# Table of formation energy, volume per atom, elastic constant C33 and elastic constant C12 for crystals that contain molybdenum

Listed below are 9 crystals that contain molybdenum together with their formation energy, volume per atom, elastic constant C33 and elastic constant C12. All values were calculated with PET-OMAD-S using UPET.

| crystal | structure | formation energy (eV/atom) | volume per atom (Å³) | C33 (GPa) | C12 (GPa) |
|---|---|---|---|---|---|
| Ta3MoN4 | P-6m2 | −1.1757 | 10.451 | 683 | 191 |
| ZrMoTe8 | P422 | −0.3646 | 28.975 | 83 | 11 |
| Al2Mo | I4_1/amd | −0.1568 | 14.843 | 214 | 183 |
| NbMo4 | R-3m | 0.3494 | 16.188 | 381 | 156 |
| Ta2Mo | CdI2 type | −0.1029 | 16.814 | 246 | 163 |
| ReMo | P3m1 | 0.2140 | 15.081 | 384 | 329 |
| TiMoC | P3m1 | −0.5551 | 12.273 | 371 | 115 |
| ZrMoCN | P4/mmm | −0.8561 | 11.021 | 454 | 234 |
| TiMoCN | P3m1 | −0.6465 | 10.004 | 640 | 147 |

For Ta3MoN4, an elastic constant C33 of 683 GPa is calculated, which is the highest in the table. The lowest elastic constant C33 is that of ZrMoTe8, 83 GPa. In general, the elastic constant C33 is lower where the volume per atom is larger.

NbMo4 and Al2Mo go against this. Although the volume per atom of NbMo4 (16.188 Å³) is larger than that of Al2Mo (14.843 Å³), a higher elastic constant C33 is obtained for NbMo4: 381 GPa against 214 GPa. The 3 crystals that contain nitrogen have a mean elastic constant C33 of 592 GPa, the others one of 280 GPa.